Layer spacing and interlayer binding energy for sheets that contain selenium

The table lists layer spacing and interlayer binding energy for 8 sheets that contain selenium, calculated with rev-vdW-DF2 in Quantum ESPRESSO.

| crystal | form | layer spacing (Å) | binding energy of the two layers (J/m²) |
|---|---|---|---|
| GaInSe2 | turned 180°, Se over a hollow | 8.2235 | 0.25 |
| HgGeSe2 | turned 180°, Se over Se | 8.3808 | 0.20 |
| PbSe | parallel, Pb over Se | 5.3277 | 0.16 |
| HfSeS | parallel, Se over S | 6.6072 | 0.20 |
| In2SeS | parallel, S over Se | 9.0375 | 0.15 |
| SnSeS | parallel, Se over S | 6.8176 | 0.16 |
| GaSe | turned 180°, Se over a hollow | 8.0052 | 0.24 |
| GeSe | parallel, Ge over Se | 5.3640 | 0.15 |

In this table, layer spacing and interlayer binding energy show no clear relation.